The table below gives the maximum gap near the Fermi level and outward shift of the neighbours of 7 point defects in crystals that contain tellurium, calculated with PBEsol in Quantum ESPRESSO.

| crystal | crystal structure | defect | max. gap near the Fermi level (eV) | mean outward shift of neighbours (Å) |
|---|---|---|---|---|
| Li2Cu2TeSe | P4mm | Te-on-Se antisite, cell of 24 atoms | 0.517 | 0.074 |
| Pb5TeS4 | I4/m | Pb vacancy (next to 4 S and 2 Te), cell of 29 atoms | 0.544 | 0.028 |
| MgCdTe2 | R3m | Cd-on-Te antisite (next to 1 Cd and 3 Mg), −2% biaxial strain in the (0001) plane, cell of 28 atoms | 0.735 | -0.040 |
| MgPb2Te2Se | P3m1 | Pb vacancy (next to 6 Te), cell of 23 atoms | 0.680 | -0.050 |
| Cd2HgTe3 | I-4m2 | Te vacancy (next to 2 Cd and 2 Hg), cell of 29 atoms | 0.522 | -0.133 |
| Zn5Te4Se | Cm | Zn-on-Te antisite (site 4 of 4), cell of 30 atoms | 0.409 | -0.192 |
| Mg2Cd2Te3S | Pmm2 | S vacancy, cell of 31 atoms | 1.101 | -0.304 |

If we sort the table by maximum gap near the Fermi level, the S vacancy in Mg2Cd2Te3S comes out on top with 1.101 eV and the Zn-on-Te antisite in Zn5Te4Se at the bottom with 0.409 eV. The outward shift of the neighbours and the maximum gap near the Fermi level of these crystals do not follow each other in any clear way.